## Computed distance to the site's neighbours and change in volume per atom of selected point defects in crystals that contain copper

Using UPET with PET-OMat-S, the distance to the site's neighbours and change in volume per atom of 11 point defects in crystals that contain copper were calculated, and they are listed in the following table.

| crystal | crystal structure | defect | mean distance to neighbours (Å) | change in volume (%) |
|---|---|---|---|---|
| Cu2Se | Cmcm | 25% As | 2.379 | −1.105 |
| In4CuAg | I422 | 25% Mg | 2.943 | 1.466 |
| CuAsS | Pnma | 12.5% Zn | 2.406 | 1.436 |
| Al4CoCu2Ir | Cmm2 | Pd-doped, cell of 32 atoms | 2.695 | 0.810 |
| CuBiTeO | P4/nmm | 25% N | 2.302 | 2.760 |
| Cu2ZnSnSe4 | I-42m | 6.25% Ge | 2.503 | 0.039 |
| Cu4BrCl3 | P3m1 | 6.25% Mg | 2.494 | 2.068 |
| CuRhO2 | R-3m | Ni-doped, cell of 28 atoms | 1.877 | 0.153 |
| Ca2Cu6P5 | I4/mmm | 20% Te | 2.834 | 11.421 |
| NiCu | R-3m | 6.25% Au | 2.581 | 1.961 |
| CuBSe2 | I-42d | 5% Bi | 2.346 | 1.858 |

Among these crystals, the distance to the site's neighbours is largest for In4CuAg with 25% Mg (2.943 Å) and smallest for Ni-doped CuRhO2 (1.877 Å). No clear connection between the change in volume per atom and the distance to the site's neighbours can be seen in this table.